We computed electron affinity and band gap with HSE06 in Quantum ESPRESSO 7.5 for 12 films with (110) faces, and the table gives the results. The crystal structures had been relaxed beforehand, using PBE.

```
crystal,crystal structure,film,electron affinity (eV),band gap (eV)
Rb2KCl3(110),–,"8 Å, Rb at the surface",0.931,5.22
LiH(110),rock salt,14.2 Å,0.939,4.07
KBH4(110),F-43m,9.4 Å,0.977,6.44
KCl(110),–,"8 Å, K at the surface",1.124,5.27
CsI(110),–,"10 Å, Cs at the surface",1.388,4.11
SrS(110),rock salt,12.8 Å,1.686,3.02
CsRb2I3(110),–,"10 Å, Rb at the surface",1.799,3.86
KNa2Cl3(110),–,"8 Å, Na at the surface",2.309,4.60
ScN(110),rock salt,9.6 Å,2.504,1.44
Si(110),Ia-3,"14.1 Å, H-capped",4.159,0.40
AlP(110),zinc blende,15.6 Å,4.264,1.99
BP(110),zinc blende,9.6 Å,4.852,1.28
```

There is a clear tendency in the table for a larger electron affinity to come with a smaller band gap. The tendency does not hold for KBH4(110) and Rb2KCl3(110). The electron affinity is 0.977 eV for KBH4(110) and 0.931 eV for Rb2KCl3(110), while the band gap is 6.44 eV and 5.22 eV respectively, so the band gap of KBH4(110) is larger. The band gap runs from 0.40 eV for Si(110) up to 6.44 eV for KBH4(110). The 4 crystals that contain potassium have a mean band gap of 5.38 eV, and the others one of 2.52 eV.